### Calculated band gap and formation energy for crystals that contain indium

Values of band gap and formation energy for 16 crystals that contain indium. They were calculated in GPAW 26.7.0 with r2SCAN. Unlike the other columns, the mean atomic mass is derived from the formula.

```
crystal                band gap (eV)  formation energy (eV/atom)  mean atomic mass (u)
In6Sb2As2PN (Cm)                 0.0                      -0.170                    94
Al2Ga3In4BSb10 (C2)              0.4                      -0.131                    98
Lu3Al4InO12 (R3)                 3.9                      -3.267                    47
LaIn2BiO6 (Pmn2_1)               3.3                      -2.151                    67
InAs (rock salt)                 0.0                      -0.166                    95
ZnIn2Te4 (I-42m)                 1.1                      -0.505                   115
Be3InBi2P (P-6m2)                0.0                       0.166                    84
In2BN3 (P6_3mc)                  0.7                       0.130                    47
ZnAlInO4 (Imma)                  2.8                      -2.239                    39
AlInO3 (R3c)                     3.2                      -2.499                    38
AlGa5In2As8 (Cm)                 0.8                      -0.447                    75
In3Cu2Sn (Amm2)                  0.0                       0.076                    98
In5Ag4AuSn2 (Cm)                 0.0                       0.008                   120
Al3InSb4 (P-43m)                 1.2                      -0.265                    85
In3AgP2Se2 (P-4m2)               0.4                      -0.454                    84
InCuAu (half-Heusler)            0.0                      -0.046                   125
```

Formation energy and band gap tend to move in opposite directions. Where the formation energy is higher, the band gap is mostly smaller. An example that breaks the trend is In2BN3, whose formation energy of 0.130 eV/atom is higher than the -0.170 eV/atom of In6Sb2As2PN, but whose band gap of 0.7 eV is larger than the 0.0 eV of In6Sb2As2PN.